**Effective hole mass and minimum direct gap of crystals that contain hafnium**

For 10 crystals that contain hafnium, we calculated the effective hole mass and minimum direct gap with PBE as implemented in CP2K. The crystal structures had been relaxed beforehand with a different method, r2SCAN.

```
crystal     structure  hole mass (mₑ)  minimum direct gap (eV)
HfSiC2         P6_3mc            0.44                    1.181
Hf3TiO8         Pm-3m            0.67                    1.609
HfSiS4       I4_1/amd            0.96                    1.722
BaSrHfPbO6      F-43m            1.25                    2.475
Hf2SnPbO6        Amm2            0.57                    2.495
ZrHfGe2O6        Amm2            0.82                    3.070
ZrHf2TiO8          Cm            2.97                    3.114
Ba2ZrHfO6       Fm-3m            1.15                    3.320
CaHf2SnO6        Amm2            1.56                    3.348
ZrHf2SnO8       I-42m            1.57                    4.048
```

Of all crystals listed, ZrHf2SnO8 has the largest minimum direct gap (4.048 eV), while HfSiC2 has the smallest minimum direct gap (1.181 eV). Crystals with a larger minimum direct gap tend to have a larger effective hole mass as well. The tendency does not hold for Hf2SnPbO6 and HfSiS4. Although Hf2SnPbO6 has a larger minimum direct gap, 2.495 eV compared with 1.722 eV, its effective hole mass of 0.57 mₑ is smaller than the 0.96 mₑ of HfSiS4.